Elastic constant C13 and elastic constant C33 across crystals of space group I4/mmm

This brief covers 16 crystals of space group I4/mmm. Their elastic constant C13 and elastic constant C33, as listed in the table, were calculated with PET-MAD-S 1.6 in UPET 0.3.1.

```json
[
  {"crystal": "V3Pd2", "C13 (GPa)": 140.3, "C33 (GPa)": 208.38},
  {"crystal": "Sc3BN4", "C13 (GPa)": 131.3, "C33 (GPa)": 600.86},
  {"crystal": "Hf4WN5", "C13 (GPa)": 104.7, "C33 (GPa)": 474.83},
  {"crystal": "YNi2Si2", "C13 (GPa)": 102.8, "C33 (GPa)": 205.54},
  {"crystal": "TaNb2P3", "C13 (GPa)": 96.6, "C33 (GPa)": 180.71},
  {"crystal": "ZrNb2CN2", "C13 (GPa)": 96.6, "C33 (GPa)": 558.14},
  {"crystal": "HfTi2N3", "C13 (GPa)": 96.4, "C33 (GPa)": 473.83},
  {"crystal": "Zr2Zn", "C13 (GPa)": 87.7, "C33 (GPa)": 108.16},
  {"crystal": "ThGeSe", "C13 (GPa)": 58.7, "C33 (GPa)": 148.99},
  {"crystal": "Rb2AgPdF6", "C13 (GPa)": 40.0, "C33 (GPa)": 107.40},
  {"crystal": "Mg4PbS5", "C13 (GPa)": 39.6, "C33 (GPa)": 141.47},
  {"crystal": "K2AgF4", "C13 (GPa)": 36.0, "C33 (GPa)": 80.64},
  {"crystal": "KLi2BN2", "C13 (GPa)": 35.3, "C33 (GPa)": 108.06},
  {"crystal": "Cd2SnTe3", "C13 (GPa)": 26.2, "C33 (GPa)": 83.72},
  {"crystal": "Cu3Br4F2", "C13 (GPa)": 19.9, "C33 (GPa)": 134.05},
  {"crystal": "Cs2AuF4", "C13 (GPa)": 19.5, "C33 (GPa)": 68.33}
]
```

The highest elastic constant C33 in the table belongs to Sc3BN4 (600.86 GPa). The lowest belongs to Cs2AuF4 (68.33 GPa). The table shows a tendency for elastic constant C13 and elastic constant C33 to increase together: where the elastic constant C13 is higher, the elastic constant C33 is mostly higher. V3Pd2 and ZrNb2CN2 run against this tendency. The elastic constant C13 of V3Pd2 is higher (140.3 GPa against 96.6 GPa), yet its elastic constant C33 is lower (208.38 GPa against 558.14 GPa). Rb2AgPdF6 and Cu3Br4F2 also do not follow the trend. The elastic constant C13 is higher for Rb2AgPdF6 (40.0 GPa) than for Cu3Br4F2 (19.9 GPa), while the elastic constant C33 of Rb2AgPdF6 (107.40 GPa) is lower than that of Cu3Br4F2 (134.05 GPa). Averaged over the 5 crystals that contain nitrogen, the elastic constant C33 is 443.14 GPa. For the remaining crystals the mean is 133.40 GPa. With elastic constant C13 values of 104.7 GPa and 102.8 GPa, Hf4WN5 and YNi2Si2 are close in this respect. Their elastic constant C33, however, is 474.83 GPa and 205.54 GPa respectively.